This entry collects Poisson's ratio and volume per atom of 19 crystals that contain aluminium. We calculated everything with r2SCAN, using VASP.

```
crystal              Poisson's ratio  volume per atom (Å³)
InAlSb2 (R3m)                  0.266                  32.3
AlGa2InSb4 (Cm)                0.254                  30.5
AlAuTe2 (I-42d)                0.334                  30.0
AlGa2Sb3 (C222_1)              0.243                  29.1
Sc3AlGe (Pm-3m)                0.223                  25.1
AlGaSbP (Pm)                   0.254                  24.6
AlInP2 (P-4m2)                 0.275                  22.9
Al4AsP3 (I-42m)                0.258                  21.0
LuAl2 (cubic Laves)            0.191                  19.1
AlBAs2 (P-4m2)                 0.217                  18.1
ScAl2 (cubic Laves)            0.178                  18.0
MgAlAg2 (Heusler)              0.320                  16.8
Al3Pt5 (Cmmm)                  0.338                  14.6
Al2O3 (Cmc2_1)                 0.284                  13.1
AlGaInN3 (P6_3mc)              0.283                  12.4
AlCu3 (Cu3Au type)             0.351                  12.1
ZrAlC2 (P4/mmm)                0.269                  11.7
AlIn2N3 (P-3m1)                0.258                  11.2
AlN (P6_3/mmc)                 0.248                   9.7
```

In this table, volume per atom and Poisson's ratio don't show any clear relation. AlCu3 comes out with the highest Poisson's ratio, 0.351. The lowest Poisson's ratio belongs to ScAl2, at 0.178.